## Data set of crystals that contain chromium: net spin moment per atom and band gap

For 9 crystals that contain chromium we calculated the net spin moment per atom and band gap with LDA, using GPAW, and collected the results in the table below. Before these calculations, all structures had been relaxed with rev-vdW-DF2. Unlike the other columns, the mean atomic mass does not come from the calculations but from the formula of each crystal.

| crystal | structure | net moment per atom (μB) | band gap (eV) | mean atomic mass (u) |
|---|---|---|---|---|
| Zn2CrSe4 | P-42m | 0.29 | 0.0 | 71 |
| CrPt3Se8 | P2/m | 0.22 | 0.0 | 106 |
| TiCrCl6 | R3 | 0.50 | 0.0 | 39 |
| VCrTe4 | P2/m | 0.58 | 0.0 | 102 |
| CrGaS2Br2 | Pmm2 | 0.50 | 0.2 | 58 |
| CrFeBr3Cl3 | R3 | 0.25 | 0.3 | 57 |
| CrPS4 | C2/m | 0.50 | 0.4 | 35 |
| CrCuP2S6 | C2 | 0.30 | 0.6 | 37 |
| CrCl3 | R-3 | 0.75 | 1.4 | 40 |

Across the table, a higher mean atomic mass tends to go with a smaller band gap. Compare CrGaS2Br2 with TiCrCl6. Although CrGaS2Br2 has the higher mean atomic mass (58 u, against 39 u), its band gap of 0.2 eV is larger than the 0.0 eV of TiCrCl6.

With LDA, calculated band gaps tend to come out smaller than measured values.